Calculated band gap, effective electron mass, volume per atom and formation energy of crystals of space group Cm

The following table holds results for 6 crystals of space group Cm, namely their band gap, effective electron mass, volume per atom and formation energy. These were computed with RPBE in SIESTA.

```json
[
  {"crystal": "ZnBe3TeSe2S", "band gap (eV)": 1.9, "electron mass (mₑ)": 0.3, "volume per atom (Å³)": 20.04, "formation energy (eV/atom)": -0.55},
  {"crystal": "AlGa5N6", "band gap (eV)": 2.0, "electron mass (mₑ)": 0.2, "volume per atom (Å³)": 11.91, "formation energy (eV/atom)": -0.61},
  {"crystal": "MgZn3Cd2O6", "band gap (eV)": 0.8, "electron mass (mₑ)": 0.2, "volume per atom (Å³)": 14.26, "formation energy (eV/atom)": -1.45},
  {"crystal": "MgZnCdO3", "band gap (eV)": 1.1, "electron mass (mₑ)": 0.2, "volume per atom (Å³)": 14.28, "formation energy (eV/atom)": -1.63},
  {"crystal": "Mg3ZnCd2O6", "band gap (eV)": 1.3, "electron mass (mₑ)": 0.2, "volume per atom (Å³)": 14.29, "formation energy (eV/atom)": -1.81},
  {"crystal": "Lu2HfSiO7", "band gap (eV)": 4.6, "electron mass (mₑ)": 0.5, "volume per atom (Å³)": 14.76, "formation energy (eV/atom)": -3.21}
]
```

Across most of the table, the crystals with a larger effective electron mass are also the ones with a larger volume per atom. This does not hold for Lu2HfSiO7 and ZnBe3TeSe2S. Although Lu2HfSiO7 has the larger effective electron mass of the two (0.5 mₑ against 0.3 mₑ), its volume per atom is smaller, at 14.76 Å³ against 20.04 Å³. The two ends of the volume per atom column are ZnBe3TeSe2S, whose value of 20.04 Å³ is the largest, and AlGa5N6, whose value of 11.91 Å³ is the smallest.